Summary of volume per atom, transverse speed of sound and Poisson's ratio for crystals that contain lutetium

The following table summarises volume per atom, transverse speed of sound and Poisson's ratio for 9 crystals that contain lutetium. The values were computed in UPET 0.3.1 at the PET-OMat-S level.

| crystal | structure | volume per atom (Å³) | transverse speed of sound (km/s) | Poisson's ratio |
|---|---|---|---|---|
| Lu3YNi4Sb4 | P-43m | 20.648 | 2.7 | 0.216 |
| LuNiSb | half-Heusler | 20.401 | 2.7 | 0.225 |
| CsLuS2 | R-3m | 28.139 | 2.2 | 0.252 |
| LuTlSe2 | R-3m | 28.461 | 1.7 | 0.258 |
| LuYZn17 | R3m | 15.990 | 2.4 | 0.266 |
| LuPtBi | half-Heusler | 24.663 | 1.8 | 0.300 |
| LuCo5 | P6/mmm | 13.361 | 2.4 | 0.313 |
| Lu2Pd2Si | P4/mbm | 19.607 | 1.8 | 0.353 |
| LuPtSn2 | P4/mmm | 21.572 | 1.6 | 0.363 |

A higher Poisson's ratio mostly goes with a lower transverse speed of sound. An exception is seen for LuCo5 and LuTlSe2: LuCo5 has the higher Poisson's ratio of the two (0.313 against 0.258), yet its transverse speed of sound is higher (2.4 km/s against 1.7 km/s).